Listed below are 9 films that contain vanadium with their density of states near the Fermi level and work function, as computed with r2SCAN+SOC in the unnamed code. The structures used here had been relaxed previously with a separate method, r2SCAN.

```
crystal	crystal structure	film	DOS within 0.2 eV of the Fermi level (states/eV per atom)	work function (eV)
VW3(010)	Cmmm	11.1 Å	0.70	4.9
VIr3(311)	Cu3Au type	6.9 Å	0.97	4.8
V8Au(110)	I4/mmm	6.3 Å	1.53	4.7
VWN2(100)	Imm2	8.4 Å	0.37	4.6
V2Ru3Ge2(11-20)	R3m	8.3 Å	0.55	4.5
V4Pd5(001)	I4/mmm	3.7 Å	1.11	4.4
V4W3(001)	I4/mmm	10.6 Å	1.09	4.2
Ta6V7(10-11)	R-3m	4.3 Å	1.49	4.1
V3Al2WC2(11-20)	P3m1	5.8 Å	0.66	4.0
```

For these crystals, the work function and the density of states near the Fermi level appear unrelated. V8Au(110) has the highest density of states near the Fermi level in the table, 1.53 states/eV per atom. The lowest value, 0.37 states/eV per atom, belongs to VWN2(100). The mean density of states near the Fermi level is 0.71 states/eV per atom for the 4 crystals that contain tungsten and 1.13 states/eV per atom for the rest.